Mean nearest-neighbour distance, longitudinal speed of sound and shear modulus: results for crystals of space group P2_1/c

Below are 11 crystals of space group P2_1/c with their mean nearest-neighbour distance, longitudinal speed of sound and shear modulus. We computed them with SevenNet-l3i5, using SevenNet.

```
crystal    mean nearest-neighbour distance (Å)  longitudinal speed of sound (km/s)  shear modulus (GPa)
LuScAl2O6                                 1.85                                 6.5                   66
NbAlO4                                    1.90                                 8.8                  116
TaNbO4                                    2.03                                 6.5                   73
Ca2TaBiO6                                 2.12                                 5.2                   53
Ba2Sb2O5                                  2.14                                 3.2                   22
Gd2LuScO6                                 2.16                                 5.6                   69
ZnP4                                      2.26                                 5.2                   22
CdP4                                      2.30                                 4.6                   16
NiPtAs4                                   2.42                                 4.6                   44
CoAgSb4                                   2.58                                 3.5                   16
PdPtTe4                                   2.76                                 3.3                   14
```

PdPtTe4 has the largest mean nearest-neighbour distance, at 2.76 Å. LuScAl2O6 has the smallest mean nearest-neighbour distance, at 1.85 Å. The shear modulus and the mean nearest-neighbour distance mostly run against each other: a higher shear modulus usually means a smaller mean nearest-neighbour distance. TaNbO4 is an exception. Its shear modulus is higher than that of LuScAl2O6 (73 GPa against 66 GPa), but its mean nearest-neighbour distance is larger (2.03 Å against 1.85 Å).